## Overview of crystals that contain arsenic with calculated formation energy, elastic constant C33, elastic constant C44 and maximum zone-centre phonon frequency without LO shift

Below are 10 crystals that contain arsenic, each with its formation energy, elastic constant C33, elastic constant C44 and maximum zone-centre phonon frequency without LO shift as calculated with MACE-MPA-0+D3(BJ) in MACE.

```
crystal            formation energy (eV/atom)  C33 (GPa)  C44 (GPa)  max. phonon at Γ, no LO shift (cm⁻¹)
CuSiAsS (R3m)                           -0.31      159.8      27.63                                 468.4
Al3Ga2As3P2 (R3m)                       -0.43      157.7      34.11                                 434.9
Ga5SbAs2P2 (R3m)                        -0.28      140.9      31.82                                 367.6
Al5Sb2As3 (R3m)                         -0.26      132.6      26.26                                 361.5
Al4As2PN (I-4)                          -0.62      131.4      56.46                                 557.9
Al4SbAsP2 (P-42m)                       -0.37      123.1      51.45                                 391.3
Ga2In3As3P2 (R3m)                       -0.21      120.2      21.64                                 351.2
AlGaIn3As5 (R3m)                        -0.23      114.2      19.85                                 346.8
In3AsP2 (I-4m2)                         -0.18       90.1      36.39                                 323.0
As4Te3S3 (R3m)                          -0.08       45.6       7.89                                 278.7
```

Crystals with a higher formation energy mostly have a lower elastic constant C44. The tendency does not hold between In3AsP2 and CuSiAsS: the formation energy is -0.18 eV/atom for In3AsP2 and -0.31 eV/atom for CuSiAsS, but the elastic constant C44 is 36.39 GPa for In3AsP2 and 27.63 GPa for CuSiAsS, so In3AsP2 has the higher elastic constant C44.